This table contains 9 crystals that contain hafnium together with their volume per atom, band gap and density, each calculated with RPBE as implemented in the unnamed plane-wave code.

```json
[
  {"crystal": "BaHfTiSnO6", "structure": "F-43m", "volume per atom (Å³)": 13.90, "band gap (eV)": 2.378, "density (g/cm³)": 6.9},
  {"crystal": "BaSrHfTiO6", "structure": "F-43m", "volume per atom (Å³)": 13.90, "band gap (eV)": 2.452, "density (g/cm³)": 6.5},
  {"crystal": "BaCaHfTiO6", "structure": "F-43m", "volume per atom (Å³)": 13.69, "band gap (eV)": 2.479, "density (g/cm³)": 6.1},
  {"crystal": "HfN", "structure": "rock salt", "volume per atom (Å³)": 11.97, "band gap (eV)": 0.000, "density (g/cm³)": 13.4},
  {"crystal": "MgHfO3", "structure": "I4/mcm", "volume per atom (Å³)": 12.82, "band gap (eV)": 2.081, "density (g/cm³)": 6.5},
  {"crystal": "ZrHfTiN3", "structure": "I4mm", "volume per atom (Å³)": 11.50, "band gap (eV)": 0.000, "density (g/cm³)": 8.7},
  {"crystal": "Zr2HfTi2NbN6", "structure": "Amm2", "volume per atom (Å³)": 11.31, "band gap (eV)": 0.000, "density (g/cm³)": 7.8},
  {"crystal": "HfV2", "structure": "cubic Laves", "volume per atom (Å³)": 16.75, "band gap (eV)": 0.000, "density (g/cm³)": 9.3},
  {"crystal": "HfMoN2", "structure": "P-6m2", "volume per atom (Å³)": 11.10, "band gap (eV)": 0.000, "density (g/cm³)": 11.3}
]
```

The band gap tends to decrease as the density increases: crystals whose density is higher mostly have a smaller band gap. One deviation concerns BaHfTiSnO6 and MgHfO3: with 6.9 g/cm³ against 6.5 g/cm³, BaHfTiSnO6 has the higher density, yet its band gap, 2.378 eV, is larger than the 2.081 eV of MgHfO3. With 13.4 g/cm³, the density of HfN is the highest in the set. With 6.1 g/cm³, that of BaCaHfTiO6 is the lowest. Averaged over the 4 crystals that contain oxygen, the density is 6.5 g/cm³, while the other crystals give a mean of 10.1 g/cm³.